For 8 crystals of space group Pm-3m I computed Poisson's ratio, formation energy and volume per atom at the MACE-MPA-0 level in MACE. The table gives the values.

| crystal | Poisson's ratio | formation energy (eV/atom) | volume per atom (Å³) |
|---|---|---|---|
| Pb4SeS3 | 0.29 | -0.5454 | 28.1 |
| Ca4Se3O | 0.23 | -2.0481 | 23.9 |
| Ge4Se3S | 0.27 | -0.2113 | 22.1 |
| Sc3InN | 0.19 | -1.1499 | 17.9 |
| Zn8Ag7Au | 0.40 | -0.0712 | 16.1 |
| Ti3AlC | 0.27 | -0.6220 | 14.3 |
| Zr4C3N | 0.21 | -1.1315 | 12.9 |
| Ta4SiC3 | 0.25 | -0.1910 | 12.4 |

I find the highest Poisson's ratio for Zn8Ag7Au (0.40) and the lowest for Sc3InN (0.19). As a rule, the Poisson's ratio is higher where the formation energy is higher, though not in every case. This does not hold for Ta4SiC3 and Pb4SeS3. Although Ta4SiC3 has the higher formation energy (-0.1910 eV/atom against -0.5454 eV/atom), its Poisson's ratio of 0.25 is lower than that of Pb4SeS3, 0.29.